### Computed work function and density of states near the Fermi level for films with (0001) faces

The table lists work function and density of states near the Fermi level for 10 films with (0001) faces, all computed with r2SCAN in VASP.

```
crystal	crystal structure	film	work function (eV)	DOS within 0.2 eV of the Fermi level (states/eV per atom)
La(0001)	hcp	11.9 Å	3.27	1.765
Ti3N2(0001)	R-3c	9.5 Å	4.53	0.728
Pt4B(0001)	R-3m	10.5 Å	5.46	0.675
Li(0001)	–	10 Å, Li at the surface	3.36	0.476
Zr3N2(0001)	R-3c	7.8 Å	4.45	0.460
HfNi3(0001)	R-3m	12.7 Å	4.58	0.372
Li3Ga2(0001)	R-3m	18.4 Å	4.33	0.349
Ag(0001)	P6_3/mmc	11.7 Å	4.43	0.278
Sb(0001)	R-3m	14.7 Å	4.24	0.099
Sn(0001)	P6_3/mmc	22.7 Å, H-capped	4.48	0.019
```

The density of states near the Fermi level says little about the work function here. The density of states near the Fermi level ranges from 0.019 states/eV per atom for Sn(0001) to 1.765 states/eV per atom for La(0001).